Results for crystals of four elements: density, maximum zone-centre phonon frequency without LO shift and minimum optical phonon frequency

We calculated density, maximum zone-centre phonon frequency without LO shift and minimum optical phonon frequency for 8 crystals of four elements with CHGNet 0.3.0 in the chgnet package, and the results are collected in the table below.

```
crystal,density (g/cm³),"max. phonon at Γ, no LO shift (cm⁻¹)",min. optical phonon at Γ (cm⁻¹)
LiGaSeS (I2_12_12_1),3.5,285,42.80
Na2FeCoF6 (C2/m),3.7,397,51.03
Sc2FeRuO6 (R3),5.0,482,138.33
Na2CoSnO4 (C2/m),5.0,503,102.78
Mg2TaMoO6 (R3),6.0,683,125.58
Li2HfWO6 (C2),6.1,743,67.87
ZnCdCo4O8 (F-43m),6.2,624,92.55
FeRuBi2O6 (P4/mmm),8.9,665,-259.91
```

The density is highest for FeRuBi2O6, at 8.9 g/cm³, and lowest for LiGaSeS, at 3.5 g/cm³. Sorting by density mostly sorts by maximum zone-centre phonon frequency without LO shift as well: crystals with a higher density generally show a higher maximum zone-centre phonon frequency without LO shift. The trend breaks for ZnCdCo4O8 and Mg2TaMoO6. With 6.2 g/cm³ against 6.0 g/cm³, the density of ZnCdCo4O8 is higher, while its maximum zone-centre phonon frequency without LO shift of 624 cm⁻¹ is lower than the 683 cm⁻¹ of Mg2TaMoO6. Another exception is FeRuBi2O6 compared with Li2HfWO6. FeRuBi2O6 has the higher density (8.9 g/cm³ against 6.1 g/cm³), yet its maximum zone-centre phonon frequency without LO shift of 665 cm⁻¹ is lower than the 743 cm⁻¹ of Li2HfWO6. Negative values in the phonon table are imaginary frequencies, written with a minus sign. Where one appears, the structure is not stable in this form. These results say nothing about whether each crystal can be made. A few of them exist only on paper.